**Calculated formation energies for crystals of space group F-43m**

We have now calculated the formation energies for 11 crystals of space group F-43m, using PBE in Quantum ESPRESSO 7.5, and the results are collected in the table. The mean atomic mass is not a calculated result. It follows directly from the formula.

| crystal | mean atomic mass (u) | formation energy (eV/atom) |
|---|---|---|
| CuRh2P2I2 | 84 | −0.17 |
| SiSnSe4 | 77 | 0.23 |
| GaNiCuPd | 75 | −0.31 |
| Ti4AlCuSe8 | 65 | −0.98 |
| HfMoPbO6 | 64 | −2.25 |
| NiCuRh4S8 | 56 | −0.46 |
| MgMnRh4O8 | 44 | −1.08 |
| BaSnSO6 | 43 | −1.10 |
| GaAlN2 | 31 | −0.90 |
| GeCO4 | 25 | −0.95 |
| Li4NiF7 | 18 | −2.48 |

- As a rough rule here, the higher the mean atomic mass, the higher the formation energy.
- The trend does not hold for HfMoPbO6 compared with GaAlN2. With 64 u against 31 u, HfMoPbO6 has the higher mean atomic mass, but its formation energy of −2.25 eV/atom is lower than that of GaAlN2, which is −0.90 eV/atom.
- Compare Ti4AlCuSe8 and HfMoPbO6. Their mean atomic mass values, 65 u and 64 u, are nearly equal, whereas their formation energy values, −0.98 eV/atom and −2.25 eV/atom, are clearly apart.
- At the top end of the formation energy column is SiSnSe4 (0.23 eV/atom), and at the bottom end is Li4NiF7 (−2.48 eV/atom).